The following table gives the calculated maximum zone-centre phonon frequency without LO shift and elastic constant C13 of 10 crystals of space group P6_3/mmc. The calculations were carried out with PBEsol in the unnamed plane-wave code.

| crystal | max. phonon at Γ, no LO shift (cm⁻¹) | C13 (GPa) |
|---|---|---|
| CaCuN | 284 | 54.0 |
| Ga2CS | 462 | 59.1 |
| TiAg3 | 210 | 79.6 |
| Al3SiC2 | 670 | 82.9 |
| CuAgSi | 275 | 100.5 |
| Ta2Al3Ni | 552 | 104.0 |
| Nb2Al3Ni | 534 | 106.0 |
| ZnWN2 | 728 | 137.9 |
| TaB2 | 895 | 147.1 |
| Mo3SiC2 | 627 | 206.0 |

A tendency is seen for the elastic constant C13 to increase with the maximum zone-centre phonon frequency without LO shift: crystals with a higher maximum zone-centre phonon frequency without LO shift mostly show a higher elastic constant C13. Comparison of Al3SiC2 with Nb2Al3Ni shows a departure from this pattern. The maximum zone-centre phonon frequency without LO shift of Al3SiC2 is higher (670 cm⁻¹ compared with 534 cm⁻¹), whereas its elastic constant C13 is lower (82.9 GPa compared with 106.0 GPa). Of all entries, the maximum zone-centre phonon frequency without LO shift of TaB2 is the highest, with 895 cm⁻¹. The maximum zone-centre phonon frequency without LO shift of TiAg3 is the lowest, with 210 cm⁻¹.